Density and Fermi velocity in elemental crystals

The table below lists the density and Fermi velocity of 7 elemental crystals, all of which I calculated with BLYP in Quantum ESPRESSO 7.5. With BLYP, volumes tend to come out slightly larger than measured ones, which makes the densities slightly too low.

| crystal | density (g/cm³) | mean Fermi velocity (×10⁵ m/s) |
|---|---|---|
| Ru (fcc) | 11.597 | 6.392 |
| Co (bcc) | 8.444 | 3.047 |
| Mn (bcc) | 8.016 | 2.488 |
| Ru (bcc) | 11.244 | 3.360 |
| Ir (fcc) | 20.972 | 7.237 |
| Fe (bcc) | 7.716 | 3.661 |
| Li (bcc) | 0.573 | 8.279 |

The highest density in the table belongs to Ir (20.972 g/cm³), the lowest to Li (0.573 g/cm³). I find no clear connection between density and Fermi velocity among these crystals.